## Point defects in crystals that contain hafnium: change in volume per atom, maximum gap near the Fermi level and distance to the site's neighbours

For this table I ran VASP with PBE on 8 point defects in crystals that contain hafnium and took their change in volume per atom, maximum gap near the Fermi level and distance to the site's neighbours from the output.

```
crystal    crystal structure                                                               defect  change in volume (%)  max. gap near the Fermi level (eV)  mean distance to neighbours (Å)
Sr2ZrHfO6               I4/m                                           La-doped, cell of 40 atoms                   0.0                                 3.9                            2.661
Hf3N4                  I-43d                                           Si-doped, cell of 28 atoms                   4.4                                 0.3                            2.531
HfO2                P4_2/nmc  Y-doped, +0.75% biaxial strain in the (001) plane, cell of 24 atoms                   0.6                                 4.7                            2.281
Zr3HfO8                P-42m                                            Y-doped, cell of 24 atoms                   1.9                                 4.2                            2.272
HfGeO4                  Cmmm                                           In-doped, cell of 24 atoms                   4.3                                 2.0                            2.180
ZrHfO4                 P-4m2                                           Sc-doped, cell of 24 atoms                  -0.1                                 4.3                            2.096
HfTiPb2O6               Pmm2                                                              16.7% F                   0.7                                 2.4                            2.059
Sr2HfTiO6               I4/m                                            N-doped, cell of 30 atoms                   0.7                                 1.9                            2.059
```

There is a loose tendency for crystals with a larger maximum gap near the Fermi level to have a smaller change in volume per atom. One case that goes against this is Y-doped Zr3HfO8 and HfTiPb2O6 with 16.7% F: Y-doped Zr3HfO8 has the larger maximum gap near the Fermi level of the two (4.2 eV against 2.4 eV), yet its change in volume per atom of 1.9 % is larger than the 0.7 % of HfTiPb2O6 with 16.7% F. The spread in maximum gap near the Fermi level is set by Y-doped HfO2, at 4.7 eV, and Si-doped Hf3N4, at 0.3 eV. Split by whether they contain zirconium, the crystals give mean maximum gaps near the Fermi level of 4.1 eV (those 3) and 2.3 eV (the rest).